The Fermi velocities of 12 crystals that contain sulfur appear in the table that follows. They come from calculations with PBE, carried out in GPAW 26.7.0. The mean atomic mass is simply worked out from the formula, and so stands apart from the calculated values.

```
crystal  structure  mean atomic mass (u)  mean Fermi velocity (×10⁵ m/s)
HfS      rock salt                 105.3                            8.45
ZnPbS2      P4/mmm                  84.2                            7.20
HgSbS2        R-3m                  96.6                            6.24
HgSnTeS        R3m                 119.7                            6.20
Cu2SeS       P-6m2                  59.5                            4.39
Ni2TeS       P-6m2                  69.3                            3.86
ZnCuSeS       P3m1                  60.0                            3.85
ZnCuS2       P-4m2                  48.3                            3.23
TiS      NiAs type                  40.0                            2.66
Fe2TeS       P-6m2                  67.8                            2.46
InCuSO        Pmm2                  56.6                            2.21
NaVS2          R3m                  34.5                            0.77
```

Crystals with a higher Fermi velocity tend, on the whole, to have a higher mean atomic mass as well. Compare ZnPbS2 with HgSnTeS: ZnPbS2 has the higher Fermi velocity, 7.20 ×10⁵ m/s as against 6.20 ×10⁵ m/s, and yet its mean atomic mass (84.2 u) is lower than that of HgSnTeS (119.7 u). Comparing Cu2SeS with Fe2TeS gives another exception. Although Cu2SeS has the higher Fermi velocity, at 4.39 ×10⁵ m/s against 2.46 ×10⁵ m/s, its mean atomic mass of 59.5 u is lower than the 67.8 u found for Fe2TeS. Looking down the Fermi velocity column, the values run from 0.77 ×10⁵ m/s for NaVS2 up to 8.45 ×10⁵ m/s for HfS.